The band gaps given here for 7 crystals of space group C2 that contain oxygen were obtained by calculation, using PBE as implemented in GPAW 26.7.0. Structural relaxation was done beforehand with r2SCAN, and the values here were calculated on those structures. The mean atomic mass in the table is not a result of the calculations. It follows directly from the chemical formula.

\begin{tabular}{lrr}
\hline
crystal & mean atomic mass (u) & band gap (eV) \\
\hline
Si3GeO8 & 24 & 5.0 \\
SiGe3O8 & 31 & 3.9 \\
Si2GeSnO8 & 31 & 3.5 \\
SiGe2SnO8 & 35 & 3.0 \\
TiSn2O6 & 42 & 2.9 \\
SiSn3O8 & 43 & 1.5 \\
Nb2Pb3O8 & 72 & 3.0 \\
\hline
\end{tabular}

- There is a tendency, with some exceptions, for the mean atomic mass to be lower in crystals where the band gap is larger.
- Nb2Pb3O8 and TiSn2O6 go against this tendency. The band gap of Nb2Pb3O8 (3.0 eV) is larger than that of TiSn2O6 (2.9 eV), yet its mean atomic mass (72 u) is higher than the mean atomic mass of TiSn2O6 (42 u).
- Averaged over the 4 crystals that contain germanium, the band gap is 3.9 eV. For the remaining crystals the mean is 2.5 eV.
- The band gap ranges from 1.5 eV for SiSn3O8 to 5.0 eV for Si3GeO8.